# Calculated maximum zone-centre phonon frequency without LO shift, volume per atom, elastic constant C12 and Young's modulus of crystals of space group P3m1 that contain selenium

What follows are 12 crystals of space group P3m1 that contain selenium with their maximum zone-centre phonon frequency without LO shift, volume per atom, elastic constant C12 and Young's modulus. Every value comes from our own PET-OMat-S+D3(BJ) calculations in UPET 0.3.1. Not every crystal listed here need exist outside the calculation. Calculations of this kind do not show whether they can all be made, and some exist only on paper.

```
crystal,"max. phonon at Γ, no LO shift (cm⁻¹)",volume per atom (Å³),C12 (GPa),Young's modulus (GPa)
Bi5SbTe7Se2,164.8,32.2,23,46
Bi2TeSe,159.2,31.5,26,48
Ga4Te3Se,281.3,28.6,21,38
BiSbSe2,185.6,28.2,24,47
BeCd2Te2Se,517.5,28.1,32,42
In4SeS3,284.6,27.1,26,40
Sn3Se5S,300.3,25.1,34,43
SnSeS,308.2,24.1,32,50
ZrHf2Se2S4,335.8,22.5,30,69
Ge2Sn2SeS7,379.1,21.6,49,50
Mo4Te3Se4S,422.8,21.0,49,82
Pt4SeS7,346.9,17.6,56,111
```

There is a rough trend in the table: a higher elastic constant C12 mostly comes with a smaller volume per atom. For Sn3Se5S and ZrHf2Se2S4 the rule breaks down. The elastic constant C12 is 34 GPa for Sn3Se5S and 30 GPa for ZrHf2Se2S4, while the volume per atom is 25.1 Å³ for Sn3Se5S and 22.5 Å³ for ZrHf2Se2S4, so the volume per atom of Sn3Se5S is larger.